## A table of mean nearest-neighbour distance, effective hole mass and band gap for crystals of space group Immm

The table below collects the mean nearest-neighbour distance, effective hole mass and band gap for 9 crystals of space group Immm, computed with r2SCAN in the unnamed code. The mean atomic mass column isn't a calculated result, since it simply follows from the formula.

| crystal | mean nearest-neighbour distance (Å) | mean atomic mass (u) | hole mass (mₑ) | band gap (eV) |
|---|---|---|---|---|
| CsO | 2.221 | 74 | 1.693 | 2.14 |
| NaLiCu2Se2 | 2.408 | 52 | 1.047 | 1.22 |
| Li9Bi2Sb | 2.857 | 50 | 0.256 | 0.85 |
| Zr3HfO8 | 2.095 | 48 | 1.973 | 4.19 |
| Zr2HfTiO8 | 2.018 | 45 | 1.981 | 2.98 |
| Al3In2N5 | 2.095 | 38 | 0.604 | 2.63 |
| Sc4GaN5 | 2.202 | 32 | 0.425 | 0.81 |
| Li2Cu2NCl | 1.941 | 32 | 1.525 | 2.02 |
| Ti2SiGeO8 | 1.842 | 27 | 1.681 | 1.62 |

Of all the crystals here, Zr3HfO8 gives the largest band gap, 4.19 eV, and Sc4GaN5 the smallest band gap, 0.81 eV. Broadly, crystals with a larger band gap also have a larger effective hole mass, though not every pair follows this. Take Al3In2N5 and Ti2SiGeO8, though. The band gap of Al3In2N5 is larger, 2.63 eV to 1.62 eV, but its effective hole mass, at 0.604 mₑ, is smaller than the 1.681 mₑ of Ti2SiGeO8. Averaging the band gap over the 4 crystals that contain oxygen gives 2.73 eV. Over the others it gives 1.51 eV. So keep in mind that some of these crystals exist only on paper. Calculations of this kind cannot say whether all of them can be made.